**Results for phosphorus-doped crystals that contain antimony: distance to the site's neighbours and substitution energy**

The distance to the site's neighbours and substitution energy of 15 phosphorus-doped crystals that contain antimony follow, all computed in VASP 6.6.1 with PBEsol.

```
crystal      crystal structure                     defect  mean distance to neighbours (Å)  substitution energy (eV)
Ti3Sb                    Pm-3n  P-doped, cell of 32 atoms                             2.72                      −0.8
AlSb               zinc blende  P-doped, cell of 32 atoms                             2.43                      −0.6
AlGa2SbAs2              Pmn2_1  P-doped, cell of 24 atoms                             2.41                      −0.6
FeSb                      Cmcm  P-doped, cell of 32 atoms                             2.34                      −0.4
Ga3Sb2As                  P3m1  P-doped, cell of 24 atoms                             2.41                      −0.4
Ca4In4SbAs3                R3m  P-doped, cell of 48 atoms                             2.93                      −0.3
Al2GaSb3                  P3m1  P-doped, cell of 24 atoms                             2.45                      −0.2
Al2Ga2SbAs3                 C2  P-doped, cell of 32 atoms                             2.38                      −0.2
Ga2SbAs                    R3m  P-doped, cell of 28 atoms                             2.42                       0.0
AlInSbAs                   R3m  P-doped, cell of 28 atoms                             2.51                       0.0
CoSbS                    P2_13  P-doped, cell of 24 atoms                             2.34                       0.7
SbAs3Te5Se                  P1  P-doped, cell of 30 atoms                             2.80                       0.7
GeSb2Te4                  R-3m  P-doped, cell of 28 atoms                             2.85                       0.8
Sb2TeSeS                   P-1  P-doped, cell of 30 atoms                             2.63                       1.0
K3SbTe4                  I-43m  P-doped, cell of 32 atoms                             2.43                       1.9
```

The substitution energy ranges from −0.8 eV for P-doped Ti3Sb to 1.9 eV for P-doped K3SbTe4. The table shows no consistent connection between substitution energy and distance to the site's neighbours.

Each defect is neutral. Atoms removed or added are exchanged with the pure elements.